Listed below are 13 crystals of space group Cm together with their volume per atom and estimated Vickers hardness, as calculated in UPET 0.3.1 at the PET-OMAD-S level.

| crystal | volume per atom (Å³) | estimated Vickers hardness (GPa) |
|---|---|---|
| Al3As2P | 22.0 | 5.7 |
| Al2GaSbAs2 | 24.8 | 5.2 |
| GaIn4BSb6 | 30.3 | 3.2 |
| Ga6Sb5As | 27.5 | 4.2 |
| Ga2In2AsN3 | 15.9 | 5.9 |
| AlGaIn2As3P | 24.7 | 4.6 |
| GaIn4Sb3AsP | 30.0 | 3.3 |
| AlGaIn2As4 | 25.5 | 4.4 |
| AlGaIn2Sb4 | 31.7 | 3.6 |
| Ga2In2SbAs3 | 26.8 | 3.9 |
| B4P3N | 10.1 | 21.9 |
| AlGa5As6 | 22.8 | 5.4 |
| AlGaIn2P4 | 22.7 | 5.3 |

The estimated Vickers hardness ranges from 3.2 GPa for GaIn4BSb6 up to 21.9 GPa for B4P3N. There is a tendency, rather than a strict rule, for a higher estimated Vickers hardness to accompany a smaller volume per atom. One case running against this is Al2GaSbAs2, whose estimated Vickers hardness (5.2 GPa) exceeds that of AlGaIn2As3P (4.6 GPa) while its volume per atom (24.8 Å³) is larger than that of AlGaIn2As3P (24.7 Å³). Consider AlGaIn2P4 5.3 GPa, AlGaIn2As4 4.4 GPa, AlGaIn2Sb4 3.6 GPa. Here a single element moves down its group, and with each step the estimated Vickers hardness becomes smaller.